Crystals of space group C222: effective hole mass, formation energy and effective electron mass

For 13 crystals of space group C222, the effective hole mass, formation energy and effective electron mass listed here come from calculations with PBEsol, carried out in GPAW. One column stands apart: the mean atomic mass is read off the formula, not obtained from the calculations.

| crystal | hole mass (mₑ) | formation energy (eV/atom) | mean atomic mass (u) | electron mass (mₑ) |
|---|---|---|---|---|
| TiC2O6 | 1.97 | −1.5824 | 19 | 1.938 |
| SnC2O6 | 2.27 | −0.8993 | 27 | 0.651 |
| Si2SnO6 | 1.96 | −2.2666 | 30 | 0.610 |
| ZnBe2H6 | 1.11 | 0.0455 | 10 | 0.543 |
| Rb3Ga4TlTe4Se4 | 0.67 | −0.6934 | 98 | 0.289 |
| Al2SbAs | 0.20 | −0.2610 | 63 | 0.206 |
| RbGa4Tl3Te4Se4 | 0.45 | −0.5094 | 113 | 0.166 |
| Zn3Te2S | 0.22 | −0.4990 | 81 | 0.107 |
| Zn3Te2Se | 0.19 | −0.4746 | 88 | 0.087 |
| Al2InAs3 | 0.17 | −0.3483 | 66 | 0.081 |
| Al4GaInAs6 | 0.18 | −0.3666 | 62 | 0.079 |
| In6AsP5 | 0.08 | −0.2183 | 77 | 0.032 |
| AlIn2As3 | 0.07 | −0.2737 | 80 | 0.028 |

The effective hole mass spans a range from 0.07 mₑ for AlIn2As3 up to 2.27 mₑ for SnC2O6. As a rule, crystals with a larger effective electron mass here also have a larger effective hole mass, though the pattern is not without exceptions. Not every crystal follows suit. Although TiC2O6 exceeds SnC2O6 in effective electron mass, with 1.938 mₑ against 0.651 mₑ, its effective hole mass of 1.97 mₑ is smaller than that of SnC2O6, which is 2.27 mₑ. A mean effective hole mass of 2.07 mₑ for the 3 crystals that contain oxygen stands against 0.33 mₑ for all the others.